A table of computed electron affinity, ionisation energy and band gap for films with (11-20) faces

This table gives computed electron affinity, ionisation energy and band gap for 9 films with (11-20) faces. The calculations used HSE06@PBE as implemented in GPAW. The crystal structures were relaxed beforehand with PBEsol.

\begin{tabular}{lrrrrr}
\hline
crystal & crystal structure & film & electron affinity (eV) & ionisation energy (eV) & band gap (eV) \\
\hline
AlGaSbP(11-20) & – & 8 Å, Sb at the surface & 3.8 & 4.5 & 0.66 \\
CdPbSe2(11-20) & R-3m & 6.2 Å & 4.2 & 5.0 & 0.80 \\
KMgAs(11-20) & P6\_3mc & 4.5 Å & 1.8 & 3.4 & 1.60 \\
Cd2TeSe(11-20) & P3m1 & 11.1 Å & 3.9 & 5.9 & 1.97 \\
InAgGe2O6(11-20) & R-3 & 5.2 Å & 4.5 & 7.0 & 2.49 \\
Zn3CdO4(11-20) & P3m1 & 4.9 Å & 4.4 & 7.3 & 2.88 \\
LaAlH6(11-20) & R-3m & 16.1 Å & 2.7 & 5.9 & 3.20 \\
Zn2SeS(11-20) & P3m1 & 7.8 Å & 3.2 & 6.7 & 3.50 \\
Ba2CaF6(11-20) & P-3m1 & 8.5 Å & 0.7 & 8.3 & 7.54 \\
\hline
\end{tabular}

- In most cases, the crystals with a higher ionisation energy also have a larger band gap.
- The trend does not hold for InAgGe2O6(11-20) and LaAlH6(11-20). InAgGe2O6(11-20) has an ionisation energy of 7.0 eV, which is higher than the 5.9 eV of LaAlH6(11-20). Its band gap of 2.49 eV is still smaller than the 3.20 eV of LaAlH6(11-20).
- Among these crystals, the ionisation energy is highest for Ba2CaF6(11-20) (8.3 eV). It is lowest for KMgAs(11-20) (3.4 eV).